### Results for crystals of space group Pnma: density, mean nearest-neighbour distance and formation energy

For 7 crystals of space group Pnma, we calculated the density, mean nearest-neighbour distance and formation energy with PBEsol, using VASP. The results are collected in the table. Unlike the other columns, the mean atomic mass comes straight from the formula and not from the calculations.

```
crystal  mean atomic mass (u)  density (g/cm³)  mean nearest-neighbour distance (Å)  formation energy (eV/atom)
Ta2As3                    117           11.097                                 2.61                     −0.3259
ZnBiS                     102            6.431                                 2.47                     −0.2211
AuAsS                     101            7.528                                 2.34                      0.0477
Ta2P3                      91            9.741                                 2.51                     −0.6454
Ta2N3                      81           13.633                                 2.12                     −1.2466
Ru2Si                      77            9.906                                 2.44                     −0.4302
RhSi                       65            8.054                                 2.41                     −0.8870
```

The formation energy and the mean atomic mass tend to move together in this table, although not every pair of crystals follows the pattern. One exception is AuAsS, whose formation energy of 0.0477 eV/atom is higher than the −0.3259 eV/atom of Ta2As3, whilst its mean atomic mass, 101 u, is lower than 117 u.